**Calculated work function, mean nearest-neighbour distance and surface energy of films that contain silicon**

All work function, mean nearest-neighbour distance and surface energy values in the following table come from r2SCAN calculations in VASP. The table covers 10 films that contain silicon.

| crystal | crystal structure | film | work function (eV) | mean nearest-neighbour distance (Å) | surface energy (J/m²) |
|---|---|---|---|---|---|
| TiSi(010) | Cmmm | 12.4 Å | 3.54 | 2.6391 | 1.2 |
| SrScSi4(100) | I-4m2 | 6.3 Å | 3.53 | 2.5288 | 0.8 |
| LaNiSi2(001) | Cmcm | 8.2 Å | 3.79 | 2.5167 | 1.4 |
| NbWSi4(100) | Cmmm | 4.6 Å | 4.29 | 2.5057 | 2.1 |
| TiSi2(001) | Cmcm | 8.9 Å | 4.55 | 2.4621 | 1.7 |
| IrSi2(111) | fluorite | 9.8 Å | 5.22 | 2.4257 | 1.2 |
| PtRuSiGe(001) | P2_1 | 14.8 Å | 4.43 | 2.3731 | 1.6 |
| Hf2Ni3Si4(110) | Cmce | 9.6 Å | 4.49 | 2.3691 | 2.0 |
| NiRuSiGe(010) | Pmn2_1 | 11.0 Å | 4.54 | 2.3541 | 2.4 |
| NiSi2P3(100) | Imm2 | 3.5 Å | 5.36 | 2.2140 | 0.8 |

No crystal in the table has a mean nearest-neighbour distance above that of TiSi(010) (2.6391 Å) or below that of NiSi2P3(100) (2.2140 Å). As a rule, where the mean nearest-neighbour distance is larger, the work function is smaller. There are exceptions, such as TiSi2(001) and PtRuSiGe(001): TiSi2(001) has the larger mean nearest-neighbour distance (2.4621 Å against 2.3731 Å), yet its work function is larger (4.55 eV against 4.43 eV).